Films that contain tellurium and their calculated band gap and ionisation energy

For this part of the work we calculated the band gap and ionisation energy of 16 films that contain tellurium, using HSEsol as implemented in VASP, and the results are collected in the table below. All calculations start from structures that had previously been relaxed with PBEsol.

| crystal | crystal structure | film | band gap (eV) | ionisation energy (eV) |
|---|---|---|---|---|
| Bi4Te3(11-20) | R-3m | 8.9 Å | 0.305 | 4.4 |
| BaTe(110) | rock salt | 14.7 Å | 1.954 | 4.5 |
| InTe(101) | I4/mcm | 8.1 Å | 0.605 | 4.6 |
| TaAlTeO3(001) | – | 10 Å, Te at the surface | 0.576 | 4.7 |
| SnPbTeSe(11-20) | R3m | 8.8 Å | 1.140 | 4.9 |
| RbHfAgTe3(010) | P2_1/m | 8.3 Å | 1.808 | 5.2 |
| Pb2TeS(010) | – | 8 Å, S at the surface | 0.964 | 5.2 |
| SrTe(110) | rock salt | 4.7 Å | 3.008 | 5.2 |
| Sb4Te3Se3(010) | C2/m | 8.3 Å | 1.131 | 5.2 |
| RhAsTe(001) | P2_13 | 6.2 Å | 0.768 | 5.2 |
| RbK2In3Te6(101) | – | 8 Å, K at the surface | 2.095 | 5.3 |
| Ge5Te2Se2S(010) | Cm | 4.0 Å | 1.940 | 5.5 |
| CdPbTeSe(11-20) | R3m | 4.3 Å | 2.157 | 5.5 |
| Cd2HgTe2Se(11-20) | P3m1 | 6.7 Å | 1.942 | 5.8 |
| Cd3TeSe2(11-20) | P3m1 | 8.8 Å | 2.116 | 6.1 |
| MgHgTeSe(11-20) | P3m1 | 4.4 Å | 2.868 | 6.4 |

Of all the entries, SrTe(110) shows the largest band gap, namely 3.008 eV, and Bi4Te3(11-20) the smallest, namely 0.305 eV. Looking across the table, the band gap and the ionisation energy mostly move together, so that a larger band gap usually comes with a higher ionisation energy. This tendency does not hold everywhere. BaTe(110) has a larger band gap than Pb2TeS(010) (1.954 eV against 0.964 eV), yet its ionisation energy of 4.5 eV is lower than the 5.2 eV of Pb2TeS(010). Although the band gap of BaTe(110) (1.954 eV) is very close to that of Cd2HgTe2Se(11-20) (1.942 eV), the two differ clearly in ionisation energy, with 4.5 eV against 5.8 eV.